### Crystals of space group I4/mmm: elastic constant C11, shear modulus, elastic constant C12 and Poisson's ratio

We calculated the elastic constant C11, shear modulus, elastic constant C12 and Poisson's ratio of 16 crystals of space group I4/mmm with r2SCAN, using the unnamed plane-wave code. The values are collected below.

```
crystal        C11 (GPa)  shear modulus (GPa)  C12 (GPa)  Poisson's ratio
Rb5Ca2As3             41                12.88         14             0.25
Ba8Sb4H2O             67                21.77         20             0.24
Ba2Fe2Se2Cl2O         84                20.83         77             0.34
SrO2                 178                49.01         69             0.26
Zn2AlCu5             179                47.78        112             0.35
TaNbGe               214                56.17        188             0.36
NbAl5Pt2             227                71.19         85             0.29
Ba3Zr2O7             260                70.50         67             0.27
NbAl3                266               115.28        101             0.17
TaAl3                271               115.87        103             0.18
YSc2N3               389               146.93         81             0.19
Ti3Ru2               398               103.15         92             0.28
Sc3In2N5             404               132.73         77             0.23
Zr3CN2               482               175.54        167             0.22
HfTi2CN2             500               197.15        154             0.21
C                    972               443.08        177             0.11
```

At the two ends of the shear modulus range are C, with 443.08 GPa, and Rb5Ca2As3, with 12.88 GPa. Sorting by elastic constant C11 roughly sorts by shear modulus too: a higher elastic constant C11 mostly goes with a higher shear modulus.

An exception appears with Ti3Ru2, whose elastic constant C11 of 398 GPa exceeds that of TaAl3 (271 GPa). Its shear modulus, 103.15 GPa, is nevertheless lower than that of TaAl3, 115.87 GPa. Crystals that contain carbon (3 of them) average 271.92 GPa in shear modulus, compared with 74.16 GPa for the remaining entries.